**Table of degree of spin polarisation near the Fermi level and Fermi velocity for crystals that contain palladium**

The table lists degree of spin polarisation near the Fermi level and Fermi velocity for 12 crystals that contain palladium. All values were calculated with PBE in FLEUR. LDA was used for an earlier relaxation of the crystal structures.

| crystal | structure | degree of spin polarisation (%) | mean Fermi velocity (×10⁵ m/s) |
|---|---|---|---|
| Ni3Pd | Pmm2 | 82 | 1.80 |
| Mn2CoPd | Pmmm | 4 | 2.54 |
| InCoCuPd | F-43m | 65 | 2.63 |
| ZnNiPd2 | Pmm2 | 28 | 2.68 |
| CdNiPd2 | Pmm2 | 35 | 2.76 |
| FePd | CsCl type | 84 | 2.95 |
| NiPd | R-3m | 75 | 3.05 |
| Co3Pd | Pmm2 | 63 | 3.24 |
| MnPd3 | Cu3Au type | 2 | 3.33 |
| Co2Pd | CdI2 type | 59 | 3.97 |
| FePd | P4/mmm | 55 | 5.14 |
| MnPd | CsCl type | 46 | 5.77 |

For MnPd, the Fermi velocity is 5.77 ×10⁵ m/s. No other crystal in the table reaches this value. At the other end, Ni3Pd has the lowest Fermi velocity, 1.80 ×10⁵ m/s. In this table, the degree of spin polarisation near the Fermi level and the Fermi velocity show no clear relation. The 4 crystals that contain nickel have a mean Fermi velocity of 2.57 ×10⁵ m/s. The other crystals have a mean Fermi velocity of 3.70 ×10⁵ m/s.